This step of the workflow collects the formation energy, density and volume per atom of 10 crystals of space group P3m1, each calculated with PBE using GPAW. The densities here are likely slightly too low, since PBE usually gives volumes slightly larger than measured.

```
crystal     formation energy (eV/atom)  density (g/cm³)  volume per atom (Å³)
Si2Ge                           0.0326             3.31                21.546
MgCdSeS                        −0.9941             3.92                26.246
AlGa3SbAs3                     −0.2954             4.77                25.363
SiSn3                           0.1281             4.99                31.970
Pb2SbCl                        −0.4060             6.32                37.520
Ge3Sn2Pb3                       0.2291             6.58                33.963
Al3CuIr                        −0.5762             7.14                15.660
NbGe2Pb2C                       0.6746             8.02                22.936
AlCuPt                         −0.3463            10.95                14.439
TaW2Mo3C6                      −0.2091            11.85                10.613
```

The formation energy ranges from −0.9941 eV/atom for MgCdSeS to 0.6746 eV/atom for NbGe2Pb2C. The values in the table do not show any clear tendency linking the formation energy with the density. Among the crystals, 3 contain germanium. Their mean formation energy is 0.3121 eV/atom, compared with −0.3856 eV/atom for the remaining ones.